I calculated the work function, surface energy and density of states near the Fermi level of 10 films with (11-20) faces that contain nitrogen with PBE, using Quantum ESPRESSO 7.5, and the table lists the results.

```
crystal,crystal structure,film,work function (eV),surface energy (J/m²),DOS within 0.2 eV of the Fermi level (states/eV per atom)
WMoN2(11-20),P3m1,4.4 Å,3.647,1.30,0.48
ZnSnN2(11-20),P-6m2,5.5 Å,4.645,0.87,0.32
Zr2Hf2N3(11-20),R3m,8.0 Å,3.393,2.24,0.54
VN(11-20),WC type,4.1 Å,3.998,3.24,1.07
TiSiN2(11-20),R-3m,6.9 Å,4.096,2.18,0.39
Ca2N(11-20),R-3m,9.0 Å,2.352,0.82,0.34
MoN(11-20),P6_3/mmc,7.1 Å,4.235,2.30,0.61
TiNbN2(11-20),P-6m2,7.3 Å,3.983,2.49,0.50
Ta2Nb2CN3(11-20),P3m1,7.5 Å,4.236,2.84,0.56
Hf3N2(11-20),R-3m,6.4 Å,3.281,2.43,0.72
```

The work function ranges from 2.352 eV for Ca2N(11-20) to 4.645 eV for ZnSnN2(11-20). Between surface energy and work function there is no evident link in these data.